**Calculated band gap, mean nearest-neighbour distance, surface energy and ionisation energy for a set of films with (010) faces**

The band gap, mean nearest-neighbour distance, surface energy and ionisation energy shown below for 7 films with (010) faces were calculated with PBEsol, with every run done in the unnamed plane-wave code.

| crystal | crystal structure | film | band gap (eV) | mean nearest-neighbour distance (Å) | surface energy (J/m²) | ionisation energy (eV) |
|---|---|---|---|---|---|---|
| Ga2O3(010) | Pbcn | 5.0 Å | 1.264 | 1.88 | 1.483 | 6.57 |
| Y2Hf2O7(010) | C2/m | 4.7 Å | 3.184 | 1.99 | 1.338 | 5.09 |
| BaMgF4(010) | Cmc2_1 | 14.6 Å | 6.659 | 2.07 | 0.322 | 8.03 |
| Ga4SbAsP2(010) | Cm | 10.0 Å | 0.660 | 2.39 | 0.674 | 4.98 |
| AlGaIn4As6(010) | Cm | 18.9 Å | 0.515 | 2.52 | 0.578 | 4.85 |
| Mg6Se5S(010) | C2/m | 11.5 Å | 1.210 | 2.59 | 0.778 | 5.02 |
| Bi2Se3(010) | Pnma | 8.2 Å | 1.227 | 2.71 | 0.349 | 5.50 |

At the two ends of the ionisation energy range stand BaMgF4(010), at the top with 8.03 eV, and AlGaIn4As6(010), at the bottom with 4.85 eV. Sorting the table by band gap shows the ionisation energy mostly increasing along with it. The trend has exceptions. Y2Hf2O7(010) has a larger band gap than Ga2O3(010) (3.184 eV against 1.264 eV), yet its ionisation energy, 5.09 eV, is lower than that of Ga2O3(010), 6.57 eV.